The table lists density of states near the Fermi level and work function for 15 films with (001) faces. All values were calculated with LDA in VASP 6.6.1. Structures come from an earlier relaxation with PBEsol.

| crystal | crystal structure | film | DOS within 0.2 eV of the Fermi level (states/eV per atom) | work function (eV) |
|---|---|---|---|---|
| Re2Te3Se(001) | – | 13 Å, Se at the surface | 0.71 | 5.1 |
| Pt2SiGe(001) | P2_1/c | 3.7 Å | 0.57 | 5.1 |
| Ti2Mo5(001) | – | 11 Å, Ti at the surface | 0.97 | 3.6 |
| WMo2(001) | I4/mmm | 9.4 Å | 0.95 | 4.2 |
| TiSi2(001) | Cmcm | 7.1 Å | 0.46 | 4.7 |
| NaHg(001) | Cmcm | 7.7 Å | 0.35 | 3.2 |
| ZrSi(001) | Pnma | 5.3 Å | 1.03 | 4.2 |
| NiSi(001) | P2_13 | 4.5 Å | 0.33 | 4.9 |
| Fe(001) | fcc | 3.4 Å | 1.06 | 5.1 |
| Co3Se4(001) | – | 11 Å, Se at the surface | 0.91 | 5.3 |
| MgAl2Cu(001) | Cmcm | 14.2 Å | 0.36 | 4.4 |
| Al2Cu3(001) | – | 10 Å, Al at the surface | 0.32 | 4.7 |
| Sn4S5(001) | I4/m | 8.3 Å | 0.47 | 4.8 |
| FeB(001) | Pnma | 5.9 Å | 0.69 | 5.1 |
| Al2GaAs3(001) | Immm | 22.4 Å | 0.48 | 4.9 |

Here the work function varies without a clear connection to the density of states near the Fermi level. Fe(001) has the highest density of states near the Fermi level in the table, 1.06 states/eV per atom. Al2Cu3(001) has the lowest, 0.32 states/eV per atom. Of the crystals listed, 3 contain aluminium. For them the density of states near the Fermi level averages 0.39 states/eV per atom. The remaining crystals average 0.71 states/eV per atom.